### Computed mean nearest-neighbour distance and surface energy for films that contain antimony

For 16 films that contain antimony, we calculated the mean nearest-neighbour distance and surface energy with MACE-MPA-0, using MACE 0.3.16. The results are collected in the table below.

| crystal | crystal structure | film | mean nearest-neighbour distance (Å) | surface energy (J/m²) |
|---|---|---|---|---|
| CdSnSb2(11-20) | R3m | 9.4 Å | 2.8284 | 0.296 |
| AuSbTe2(11-20) | R3m | 6.2 Å | 2.8085 | 0.318 |
| AlIn2Sb3(100) | I-4m2 | 9.2 Å | 2.7635 | 0.419 |
| GaIn4Sb3As2(11-20) | R3m | 8.9 Å | 2.6972 | 0.391 |
| TiCuSb(11-20) | P6_3/mmc | 9.0 Å | 2.6769 | 0.744 |
| AlSb(11-20) | wurtzite | 8.7 Å | 2.6597 | 0.466 |
| PdSb2(001) | C2/c | 6.0 Å | 2.6457 | 0.540 |
| FeSb2(010) | Pnnm | 13.0 Å | 2.5385 | 0.883 |
| Al5Sb3As2(100) | I-4m2 | 4.2 Å | 2.5357 | 0.474 |
| Ga2SbAs(11-20) | R3m | 8.5 Å | 2.5200 | 0.435 |
| Al4Sb2AsP(11-20) | R3m | 8.4 Å | 2.4888 | 0.501 |
| Al6Sb3As2P(010) | Cm | 18.7 Å | 2.4763 | 0.494 |
| Ti2CoCuSb2(11-20) | R3m | 4.2 Å | 2.4484 | 1.177 |
| RhSbS(001) | P2_13 | 6.0 Å | 2.4314 | 0.828 |
| Al2SbP(11-20) | R3m | 6.2 Å | 2.4139 | 0.526 |
| Ba2LaSbO6(010) | C2/m | 9.1 Å | 2.1789 | 1.234 |

Of all entries, CdSnSb2(11-20) shows the largest mean nearest-neighbour distance and Ba2LaSbO6(010) the smallest, at 2.8284 Å and 2.1789 Å respectively. A higher surface energy is mostly accompanied by a smaller mean nearest-neighbour distance in this set, though not in every case. Compared with Ga2SbAs(11-20), TiCuSb(11-20) has a higher surface energy (0.744 J/m² versus 0.435 J/m²) but a mean nearest-neighbour distance that is larger (2.6769 Å versus 2.5200 Å), contrary to the general tendency.